### Table: surface energy and mean nearest-neighbour distance for films that contain cobalt

For 18 films that contain cobalt I calculated the surface energy and mean nearest-neighbour distance with SevenNet-l3i5, using SevenNet 0.13.0, and the following table sets out the results.

| crystal | crystal structure | film | surface energy (J/m²) | mean nearest-neighbour distance (Å) |
|---|---|---|---|---|
| FeCoB2(010) | Pmc2_1 | 7.8 Å | 2.67 | 1.9441 |
| CoNiSi(001) | Pnma | 10.5 Å | 2.20 | 2.2858 |
| Ta2Co9Mo(0001) | R-3m | 12.3 Å | 2.16 | 2.4854 |
| CoNiRu2(110) | Pmmm | 8.4 Å | 2.07 | 2.5247 |
| Al4CoNiRu2(100) | I4/mmm | 10.4 Å | 1.94 | 2.4838 |
| Co2AgIr(110) | Pmmm | 6.4 Å | 1.91 | 2.5283 |
| Al2Co3Cu3(10-10) | R-3m | 3.5 Å | 1.86 | 2.3340 |
| Al2CoRh(110) | P4/mmm | 8.3 Å | 1.71 | 2.4573 |
| Co2NiSi6(100) | I4/mmm | 5.7 Å | 1.56 | 2.3053 |
| Co4SiGe3(010) | Cm | 9.1 Å | 1.49 | 2.3357 |
| CoSi2(111) | fluorite | 9.3 Å | 1.35 | 2.2985 |
| LiCoO2(11-20) | R-3m | 7.0 Å | 1.32 | 1.9076 |
| CoPtSi4(11-20) | R-3m | 3.9 Å | 1.31 | 2.3183 |
| Al6Co(100) | I4/mmm | 5.6 Å | 1.02 | 2.5879 |
| Na2GaCoO4(010) | C2/m | 4.4 Å | 0.84 | 1.9835 |
| CoPdGe2(100) | P2_1 | 9.5 Å | 0.83 | 2.3614 |
| Sc2Co(101) | I4/mcm | 10.5 Å | 0.83 | 2.5434 |
| CoSbS(001) | P2_13 | 11.7 Å | 0.58 | 2.3398 |

Knowing the mean nearest-neighbour distance of a crystal in this table tells us little about its surface energy. The mean nearest-neighbour distance ranges from 1.9076 Å for LiCoO2(11-20) up to 2.5879 Å for Al6Co(100). A near match in mean nearest-neighbour distance, 2.3340 Å for Al2Co3Cu3(10-10) and 2.3398 Å for CoSbS(001), does not carry over to the surface energy, which is 1.86 J/m² and 0.58 J/m².